**Results for point defects in crystals that contain nitrogen: maximum gap near the Fermi level, maximum atomic spin moment and substitution energy**

This table holds the calculated maximum gap near the Fermi level, maximum atomic spin moment and substitution energy of 7 point defects in crystals that contain nitrogen. The calculations were done in Quantum ESPRESSO 7.5 at the LDA level.

```json
[
  {"crystal": "Si2N2O", "crystal structure": "Cmc2_1", "defect": "Cl-doped, cell of 30 atoms", "max. gap near the Fermi level (eV)": 3.8, "max. spin moment of an atom (μB)": 0.09, "substitution energy (eV)": 6.7},
  {"crystal": "Mg2SiGeN4", "crystal structure": "Pc", "defect": "C-doped, cell of 32 atoms", "max. gap near the Fermi level (eV)": 2.8, "max. spin moment of an atom (μB)": 0.34, "substitution energy (eV)": 4.6},
  {"crystal": "AlBN2", "crystal structure": "–", "defect": "Si-doped, sheet, cell of 32 atoms", "max. gap near the Fermi level (eV)": 2.3, "max. spin moment of an atom (μB)": 0.08, "substitution energy (eV)": 1.6},
  {"crystal": "Ge3N4", "crystal structure": "Fd-3m", "defect": "V-doped, cell of 28 atoms", "max. gap near the Fermi level (eV)": 1.4, "max. spin moment of an atom (μB)": 0.60, "substitution energy (eV)": -0.6},
  {"crystal": "Sc2Al2InN5", "crystal structure": "R3m", "defect": "Zn-doped, cell of 40 atoms", "max. gap near the Fermi level (eV)": 1.1, "max. spin moment of an atom (μB)": 0.14, "substitution energy (eV)": 3.9},
  {"crystal": "GaAlN2", "crystal structure": "P-4m2", "defect": "Ge-doped, cell of 32 atoms", "max. gap near the Fermi level (eV)": 1.1, "max. spin moment of an atom (μB)": 0.15, "substitution energy (eV)": 7.1},
  {"crystal": "Sc2AlInN4", "crystal structure": "P2/m", "defect": "Mn-doped, −0.5% biaxial strain in the (001) plane, cell of 32 atoms", "max. gap near the Fermi level (eV)": 0.7, "max. spin moment of an atom (μB)": 1.85, "substitution energy (eV)": 4.0}
]
```

Looking at the substitution energy column, the values range from -0.6 eV for V-doped Ge3N4 up to 7.1 eV for Ge-doped GaAlN2. The substitution energy does not follow the maximum gap near the Fermi level in any clear way in this set. Each defect is neutral, and its energy assumes that atoms are exchanged with the pure elements.